**Table of effective electron mass and band gap for crystals of space group I-4m2**

For this part of the report, 8 crystals of space group I-4m2 were calculated with WC in SIESTA, and their effective electron mass and band gap are given in the table. The atomic positions and cell shapes came from an earlier relaxation with PBE. Unlike the other columns, the mean atomic mass did not come from the calculations, since it follows from the formula alone.

```
crystal	electron mass (mₑ)	mean atomic mass (u)	band gap (eV)
Al2Ga3P5	0.309	41.80	1.443
Al2Ga3N5	0.206	33.32	2.345
LuNbSiGeO8	2.385	41.38	2.729
LuNbSi2O8	2.097	37.67	2.568
LuNbGe2O8	1.856	45.09	2.798
MgCd4TeS4	0.112	72.98	0.589
ZrSi2GeO8	0.363	29.00	1.027
Al2Ga3As5	0.047	63.77	0.723
```

The band gap ranged from 0.589 eV for MgCd4TeS4 to 2.798 eV for LuNbGe2O8. When the crystals were compared, those with a larger effective electron mass mostly also had a larger band gap. This did not hold for ZrSi2GeO8 and Al2Ga3N5. The effective electron mass of ZrSi2GeO8 was larger, 0.363 mₑ against 0.206 mₑ, yet its band gap was smaller, 1.027 eV against 2.345 eV. The 3 crystals that contain niobium had a mean band gap of 2.698 eV, while the mean for the remaining crystals was 1.225 eV. In the series Al2Ga3N5 2.345 eV, Al2Ga3P5 1.443 eV, Al2Ga3As5 0.723 eV, only one element changed, moving down a group of the periodic table, and the band gap decreased at every step.